# Computed density and lattice parameter a of crystals of space group P3m1 that contain antimony

For 8 crystals of space group P3m1 that contain antimony I computed density and lattice parameter a at the r2SCAN+D3(BJ) level in GPAW. The table gives the values. The column with the mean atomic mass comes from the formulas, not from the calculations. Whether every crystal listed here can actually be made is not settled by calculations of this kind. Some are known only on paper.

```
crystal,mean atomic mass (u),density (g/cm³),a (Å)
Al3SbAs2,58.8,3.955,4.1137
Al4Sb3As,68.5,4.161,4.2463
InAlSb2,96.3,5.062,4.4552
AlGaInSb3,96.1,5.227,4.4032
AlIn2Sb3,103.7,5.304,4.5120
Ga3SbAs2,80.1,5.444,4.1041
GaIn2Sb2As,103.0,5.652,4.4037
TaNbSb2C4,70.7,6.438,3.3700
```

The largest lattice parameter a in the table belongs to AlIn2Sb3 (4.5120 Å), the smallest to TaNbSb2C4 (3.3700 Å). The lattice parameter a and the mean atomic mass tend to rise together: a larger lattice parameter a usually comes with a higher mean atomic mass.

An exception is Al3SbAs2: its lattice parameter a (4.1137 Å) is larger than that of TaNbSb2C4 (3.3700 Å), yet its mean atomic mass (58.8 u) is lower than that of TaNbSb2C4 (70.7 u). The lattice parameter a hardly separates Al3SbAs2 from Ga3SbAs2 (4.1137 Å against 4.1041 Å). The mean atomic mass, however, does: 58.8 u for Al3SbAs2, 80.1 u for Ga3SbAs2.